Maximum atomic spin moment and maximum gap near the Fermi level for a set of point defects in crystals that contain silicon

The table below lists the maximum atomic spin moment and maximum gap near the Fermi level of 8 point defects in crystals that contain silicon, as calculated with r2SCAN in VASP.

```json
[
  {"crystal": "Ni2SiO4", "crystal structure": "spinel", "defect": "As-doped, cell of 56 atoms", "max. spin moment of an atom (μB)": 1.67, "max. gap near the Fermi level (eV)": 1.01},
  {"crystal": "SiC", "crystal structure": "P6_3mc", "defect": "C vacancy (site 2 of 2), cell of 71 atoms", "max. spin moment of an atom (μB)": 0.18, "max. gap near the Fermi level (eV)": 1.28},
  {"crystal": "ScInSi2O7", "crystal structure": "C2", "defect": "Sc interstitial, cell of 34 atoms", "max. spin moment of an atom (μB)": 0.44, "max. gap near the Fermi level (eV)": 2.42},
  {"crystal": "SnSiO4", "crystal structure": "Pc", "defect": "Sn vacancy, cell of 23 atoms", "max. spin moment of an atom (μB)": 0.50, "max. gap near the Fermi level (eV)": 1.94},
  {"crystal": "Si", "crystal structure": "diamond", "defect": "Cr-doped, cell of 54 atoms", "max. spin moment of an atom (μB)": 2.72, "max. gap near the Fermi level (eV)": 0.31},
  {"crystal": "SiO2", "crystal structure": "P4_12_12", "defect": "12.5% Fe", "max. spin moment of an atom (μB)": 3.25, "max. gap near the Fermi level (eV)": 2.57},
  {"crystal": "SiGe5N8", "crystal structure": "I-4", "defect": "Ga-doped, cell of 28 atoms", "max. spin moment of an atom (μB)": 0.11, "max. gap near the Fermi level (eV)": 2.50},
  {"crystal": "In2Si2O7", "crystal structure": "C2/m", "defect": "As-doped, cell of 44 atoms", "max. spin moment of an atom (μB)": 0.37, "max. gap near the Fermi level (eV)": 1.25}
]
```

In these data, knowledge of the maximum gap near the Fermi level gives little indication of the maximum atomic spin moment. At the extremes of the table are SiO2 with 12.5% Fe, whose maximum gap near the Fermi level of 2.57 eV is the largest maximum gap near the Fermi level listed, and Cr-doped Si, whose maximum gap near the Fermi level of 0.31 eV is the smallest maximum gap near the Fermi level.